Volume per atom, formation energy and density of crystals of space group R3m

Here are 13 crystals of space group R3m together with their volume per atom, formation energy and density. These values are calculated, not measured: the method is MACE-MPA-0, and the program is MACE 0.3.16. The mean atomic mass needs no calculation of the electronic structure. The formula is enough to give it.

| crystal | mean atomic mass (u) | volume per atom (Å³) | formation energy (eV/atom) | density (g/cm³) |
|---|---|---|---|---|
| Hf3TaNbMn | 144 | 19.07 | 0.19 | 12.5 |
| Lu4CoNiPt2Sb4 | 141 | 21.68 | −0.98 | 10.8 |
| HfNbCN | 74 | 11.53 | −1.15 | 10.7 |
| HfTiCN | 63 | 11.00 | −1.39 | 9.5 |
| MgHg4O5 | 91 | 17.16 | −0.77 | 8.8 |
| HgSnN2 | 87 | 17.00 | 0.69 | 8.5 |
| HfTi2Nb2N5 | 53 | 10.55 | −1.46 | 8.3 |
| Y2Ni2BiSb | 104 | 22.27 | −0.79 | 7.8 |
| NbGe2Sb | 90 | 21.10 | 0.07 | 7.1 |
| Ge2Sn3C3 | 67 | 17.71 | 0.65 | 6.3 |
| Ca2ZrHfO6 | 45 | 14.42 | −3.37 | 5.1 |
| BeGeAs2 | 58 | 20.28 | −0.13 | 4.7 |
| MgSiN2 | 20 | 11.08 | −0.88 | 3.0 |

There is a clear tendency here: where the volume per atom is larger, the mean atomic mass is usually higher too. A departure from this is found for BeGeAs2 and HgSnN2. Although the volume per atom of BeGeAs2 is larger (20.28 Å³ versus 17.00 Å³), its mean atomic mass is lower (58 u versus 87 u). Splitting the table helps here. The 5 crystals that contain nitrogen average 12.23 Å³ in volume per atom, while the rest average 19.21 Å³. The volume per atom ranges from 10.55 Å³ for HfTi2Nb2N5 up to 22.27 Å³ for Y2Ni2BiSb.

Keep in mind that some of these crystals exist only on paper, and calculations of this kind cannot tell us whether all of them can be made.